# Crystals that contain scandium: Debye temperature, Young's modulus and density

For 12 crystals that contain scandium, the Debye temperature, Young's modulus and density were calculated with CHGNet 0.3.0, using the chgnet package, and the results are collected in the following table.

```
crystal     structure  elastic Debye temperature (K)  Young's modulus (GPa)  density (g/cm³)
ScRu        CsCl type                         231.21                   63.8            7.324
LaScFeBiO6         R3                         361.59                  117.5            6.815
ScFe2BiO6          R3                         365.46                  106.4            6.313
ScMn2BiO6          R3                         352.13                   99.1            6.211
La2ScAlO6      P4/mmm                         507.76                  196.6            6.027
Sc2FeRuO6          R3                         389.52                   93.6            5.000
ScFe3O6            R3                         497.25                  136.4            4.661
Sc2AlN3          Immm                         658.52                  204.3            4.187
Cs2KScV2O8       P3m1                         284.38                   50.3            3.814
CsK2ScV2O8      P-3m1                         334.29                   58.3            3.397
CsScMo2O8       P-3m1                         220.15                   27.4            3.243
K2NaScF6        Fm-3m                         323.96                   42.5            2.711
```

Within this set, the highest Young's modulus belongs to Sc2AlN3 (204.3 GPa), while the lowest Young's modulus is found for CsScMo2O8 (27.4 GPa). Crystals with a higher Young's modulus tend, on the whole, to have a higher Debye temperature as well. One departure concerns ScRu and K2NaScF6. With a Young's modulus of 63.8 GPa, ScRu exceeds K2NaScF6 (42.5 GPa), while its Debye temperature, at 231.21 K, is lower than that of K2NaScF6, at 323.96 K. A similar exception is presented by LaScFeBiO6 and Sc2FeRuO6. Of the two, LaScFeBiO6 has the higher Young's modulus (117.5 GPa and 93.6 GPa, respectively), while its Debye temperature of 361.59 K is nonetheless lower than the value of 389.52 K obtained for Sc2FeRuO6. Of the crystals in the table, 3 contain caesium. Their mean Young's modulus is 45.3 GPa, while that of the remaining crystals is 117.8 GPa. Calculations of this kind do not establish whether all of these crystals can be made, and some of them exist only on paper.